Computed density of states near the Fermi level, degree of spin polarisation near the Fermi level and maximum atomic spin moment, crystals that contain gold

Below are density of states near the Fermi level, degree of spin polarisation near the Fermi level and maximum atomic spin moment for 11 crystals that contain gold. All values come from LDA calculations run in FLEUR. Structure relaxation had been done beforehand with PBEsol.

| crystal | DOS within 0.2 eV of the Fermi level (states/eV per atom) | degree of spin polarisation (%) | max. spin moment of an atom (μB) |
|---|---|---|---|
| Zn2Cr3Au (P-3m1) | 1.1 | 23 | 2.917 |
| InCoAu2 (P3m1) | 0.9 | 63 | 1.405 |
| NdAuSn (P6_3mc) | 3.6 | 92 | 3.241 |
| CrAu3 (Cu3Au type) | 0.5 | 7 | 3.651 |
| Ni3Au (Cu3Au type) | 1.7 | 75 | 0.519 |
| Fe6AuPt (P4/mmm) | 1.2 | 30 | 2.554 |
| Co3Au3Sn2 (P-6m2) | 1.2 | 43 | 0.796 |
| Mn2NiAuSb2 (R3m) | 0.4 | 2 | 3.778 |
| Zn2Fe3Au (P-3m1) | 0.7 | 41 | 2.324 |
| TbInAu2 (Heusler) | 2.5 | 82 | 5.838 |
| MnAu (CsCl type) | 0.7 | 55 | 3.733 |

NdAuSn and Mn2NiAuSb2 mark the two ends of the range in density of states near the Fermi level, with 3.6 states/eV per atom and 0.4 states/eV per atom. A higher degree of spin polarisation near the Fermi level tends to come with a higher density of states near the Fermi level. Compare MnAu and Fe6AuPt. With 55 %, the degree of spin polarisation near the Fermi level of MnAu is higher than the 30 % of Fe6AuPt, yet its density of states near the Fermi level, 0.7 states/eV per atom, is lower than 1.2 states/eV per atom.